**Tabulated density of states near the Fermi level, maximum atomic spin moment, change in volume per atom and distance to the site's neighbours of point defects in crystals that contain oxygen**

The table below lists the density of states near the Fermi level, maximum atomic spin moment, change in volume per atom and distance to the site's neighbours of 7 point defects in crystals that contain oxygen, calculated with PBEsol in the unnamed code.

| crystal | crystal structure | defect | DOS within 0.4 eV of the Fermi level (states/eV per atom) | max. spin moment of an atom (μB) | change in volume (%) | mean distance to neighbours (Å) |
|---|---|---|---|---|---|---|
| La2BiO2 | I4/mmm | Mo-doped, cell of 25 atoms | 0.22 | 3.3 | 2.38 | 3.809 |
| BaRu2O6 | P-31m | Mn-doped, cell of 27 atoms | 0.41 | 2.1 | -1.13 | 1.872 |
| ScMnAsO | P4/nmm | Hf-doped, cell of 32 atoms | 0.36 | 1.7 | -0.86 | 2.092 |
| Mg2VO4 | spinel | 6.25% Cl | 0.36 | 1.3 | 4.35 | 2.268 |
| VO2 | P4_2/mnm | Br-doped, cell of 24 atoms | 0.53 | 1.1 | 6.07 | 2.412 |
| NiAg2O2 | R-3m | 12.5% N | 0.41 | 0.6 | -0.45 | 1.891 |
| Sc9Al3O2 | P-3m1 | 11.1% Co | 0.82 | 0.4 | -0.88 | 2.999 |

For most pairs of crystals, the one with the larger maximum atomic spin moment has the lower density of states near the Fermi level. The comparison of Mn-doped BaRu2O6 with Mg2VO4 with 6.25% Cl departs from the trend: the maximum atomic spin moment is 2.1 μB for Mn-doped BaRu2O6 and 1.3 μB for Mg2VO4 with 6.25% Cl, but the density of states near the Fermi level is 0.41 states/eV per atom and 0.36 states/eV per atom, so Mn-doped BaRu2O6 has the higher value.